Table of electron affinity, surface energy, band gap and ionisation energy for films that contain yttrium

Calculated electron affinity, surface energy, band gap and ionisation energy of 6 films that contain yttrium. Method r2SCAN+D3(BJ)-ATM, program unnamed.

```
crystal        crystal structure   film  electron affinity (eV)  surface energy (J/m²)  band gap (eV)  ionisation energy (eV)
YScInN3(010)                Imm2  9.5 Å                     2.3                   1.23          1.639                    3.93
YSc2N3(001)                 Cmcm  4.7 Å                     2.1                   1.29          1.044                    3.18
LaYO3(11-20)               P-3m1  5.6 Å                     1.1                   1.48          2.817                    3.96
YNbO4(010)                  C2/c  5.5 Å                     2.8                   1.43          4.576                    7.41
Y2ScInN4(010)               C2/m  6.7 Å                     2.6                   2.31          1.169                    3.76
Y2O3(11-20)                P-3m1  9.2 Å                     1.2                   1.78          3.162                    4.34
```

No clear link between surface energy and electron affinity appears here. YNbO4(010) tops the table in electron affinity with 2.8 eV, and LaYO3(11-20) comes last with 1.1 eV. The 3 crystals that contain oxygen have a mean electron affinity of 1.7 eV, the others 2.3 eV.